Crystals of three elements and their minimum direct gap and effective electron mass

Calculations with VASP at the TASK level furnish the minimum direct gap and effective electron mass of the 9 crystals of three elements collected in the following table. Structural relaxation had been carried out in advance with HSE06+D3. Unlike the other columns, the mean atomic mass is fixed by the formula alone and was not calculated.

```
crystal	structure	minimum direct gap (eV)	electron mass (mₑ)	mean atomic mass (u)
H3CF	P2_1/c	9.8	1.215	7
ZnH6C2	P2_1/c	6.3	1.190	11
AsOF	Cc	5.6	1.019	37
GaBN2	P-6m2	2.8	0.874	27
H7C11N	P2_1/c	2.7	1.830	8
La2Te2S	R-3m	2.2	0.689	113
In2TeSe	P-3m1	1.3	0.168	109
Bi4P2Se3	P-3m1	1.0	0.161	126
Bi4Sb2Se3	P-3m1	1.0	0.117	146
```

Taken as a whole, the table shows the mean atomic mass decreasing as the minimum direct gap increases, albeit not in every case. Compare AsOF with H7C11N. With 5.6 eV against 2.7 eV, AsOF has a larger minimum direct gap, yet its mean atomic mass of 37 u is higher than the 8 u of H7C11N. Those crystals that contain carbon, 3 in number, average 6.3 eV in minimum direct gap, whereas the rest average 2.3 eV.